Point defects in crystals that contain boron: computed gap between filled and empty levels and defect formation energy

Calculations with PBE in CP2K were carried out for 9 point defects in crystals that contain boron, and the resulting gap between filled and empty levels and defect formation energy are collected in the table.

```
crystal    crystal structure                                            defect  gap between filled and empty levels (eV)  defect formation energy (eV)
Al2GaBN4                Aem2  B-on-Al antisite (site 1 of 2), cell of 32 atoms                                       3.0                          2.46
TaNbB2O8               I-4m2               Nb-on-Ta antisite, cell of 48 atoms                                       2.7                          1.16
B2SeC                    R3m                      Se vacancy, cell of 27 atoms                                       1.6                          0.44
BN                  wurtzite                       B vacancy, cell of 47 atoms                                       0.7                          5.19
Na3BN2                P2_1/c                  B interstitial, cell of 25 atoms                                       0.5                          2.71
B2PN                    P3m1         B vacancy (3-fold site), cell of 35 atoms                                       0.0                          0.41
BAs              zinc blende                B-on-As antisite, cell of 32 atoms                                       0.0                          2.46
GaB3P4                 P-43m                      Ga vacancy, cell of 31 atoms                                       0.0                          2.58
Al3B3AsP5               Pmm2  P-on-Al antisite (next to 4 P), cell of 24 atoms                                       0.0                          2.63
```

In this set of crystals, defect formation energy and gap between filled and empty levels do not appear to be related in any clear way. The 3 crystals that contain phosphorus have a mean gap between filled and empty levels of 0.0 eV. For the remaining crystals it is 1.4 eV. The energies given are for neutral defects, where atoms are exchanged with the pure elements.